# Films that contain indium: calculated mean nearest-neighbour distance and ionisation energy

The table below lists the mean nearest-neighbour distance and ionisation energy of 9 films that contain indium, which I calculated with PBEsol in VASP.

| crystal | crystal structure | film | mean nearest-neighbour distance (Å) | ionisation energy (eV) |
|---|---|---|---|---|
| AlIn4As5(11-20) | R3m | 6.4 Å | 2.575 | 5.03 |
| AlInCdO4(11-20) | R3m | 6.6 Å | 1.963 | 6.14 |
| Ga5InN6(10-10) | P31m | 9.7 Å | 1.913 | 6.03 |
| AlInP2(100) | Pmn2_1 | 8.0 Å | 2.379 | 5.67 |
| Sr2InPO6(110) | Fm-3m | 10.9 Å | 1.935 | 5.26 |
| AlInAsP(11-20) | R3m | 4.1 Å | 2.386 | 5.57 |
| In2Ge2O7(110) | C2/m | 10.5 Å | 1.831 | 7.43 |
| GaInN2(010) | – | 12 Å, In at the surface | 1.979 | 5.16 |
| AlIn2As3(010) | Imm2 | 18.9 Å | 2.519 | 4.97 |

Of all entries, In2Ge2O7(110) shows the highest ionisation energy (7.43 eV), while AlIn2As3(010) shows the lowest ionisation energy (4.97 eV). The data show an inverse link between ionisation energy and mean nearest-neighbour distance, although some crystals may not follow it. Not every crystal fits. Compared with Sr2InPO6(110), AlInP2(100) has a higher ionisation energy (5.67 eV versus 5.26 eV) but a larger mean nearest-neighbour distance (2.379 Å versus 1.935 Å). A further counterexample is AlInAsP(11-20) compared with GaInN2(010). The ionisation energy of AlInAsP(11-20) is higher (5.57 eV vs. 5.16 eV), while its mean nearest-neighbour distance of 2.386 Å is larger than the 1.979 Å I computed for GaInN2(010). Taking only the 3 crystals that contain oxygen, I get a mean ionisation energy of 6.28 eV, compared with 5.41 eV for all other entries.